### Results for crystals that contain silver: formation energy, bulk modulus, c-axis Drude plasma energy and c-axis product of resistivity and mean free path

Listed here are the formation energy, bulk modulus, c-axis Drude plasma energy and c-axis product of resistivity and mean free path of 6 crystals that contain silver. Each value was computed with PBEsol in the unnamed plane-wave code.

```
crystal    structure  formation energy (eV/atom)  bulk modulus (GPa)  c-axis Drude plasma energy (eV)  c-axis product of resistivity and mean free path (×10⁻¹⁶ Ω m²)
In2Ni3Ag      P6/mmm                        0.04                 119                             6.44                                                            7.07
In5Ag         P4/mmm                        0.00                  50                             8.91                                                            8.52
TiAlNiAg        P4mm                       -0.31                 136                             4.14                                                           13.65
InAg2Sb        P-6m2                        0.01                  76                             5.58                                                           16.16
AgAuPdSn2       P3m1                       -0.18                 103                             4.50                                                           20.48
TiGa2Ag        P-6m2                       -0.24                 114                             2.37                                                           33.99
```

Where the c-axis Drude plasma energy is higher, the formation energy is mostly higher as well. An exception is In5Ag. It has a higher c-axis Drude plasma energy than In2Ni3Ag (8.91 eV and 6.44 eV), yet a lower formation energy (0.00 eV/atom and 0.04 eV/atom).